# Computed change in volume per atom and distance to the site's neighbours in point defects in crystals that contain tellurium

The table below lists the change in volume per atom and distance to the site's neighbours of 7 point defects in crystals that contain tellurium. I calculated all values with r2SCAN+D4 in VASP 6.6.1.

```
crystal	crystal structure	defect	change in volume (%)	mean distance to neighbours (Å)
Bi2Te2Se	P2/m	25% I	2.519	3.40
InCuTe2	I-42d	25% Bi	1.447	2.75
Hg2TeS	R3m	I-doped, cell of 28 atoms	1.290	3.10
Bi2Sb2Te5Se	Cm	Br-doped, cell of 30 atoms	-0.301	3.11
Sb2Te3	R-3m	8.33% Bi, +3% biaxial strain in the (0001) plane	-0.794	3.08
Cd4Te3Se	Amm2	25% Ga	-1.287	2.73
Ga2TeS	P-6m2	25% Zn, +1.5% biaxial strain in the (0001) plane	-1.374	2.54
```

Of all entries, Bi2Te2Se with 25% I has the largest distance to the site's neighbours, at 3.40 Å, and Ga2TeS with 25% Zn the smallest, at 2.54 Å. As a rule, where the distance to the site's neighbours is larger, the change in volume per atom is larger too. Compare Br-doped Bi2Sb2Te5Se with InCuTe2 with 25% Bi: with distance to the site's neighbours values of 3.11 Å and 2.75 Å, the distance to the site's neighbours of Br-doped Bi2Sb2Te5Se is larger. Its change in volume per atom, however, is smaller, at -0.301 % against 1.447 %. A similar distance to the site's neighbours does not guarantee a similar change in volume per atom. For InCuTe2 with 25% Bi I get 2.75 Å and 1.447 %, for Cd4Te3Se with 25% Ga 2.73 Å and -1.287 %.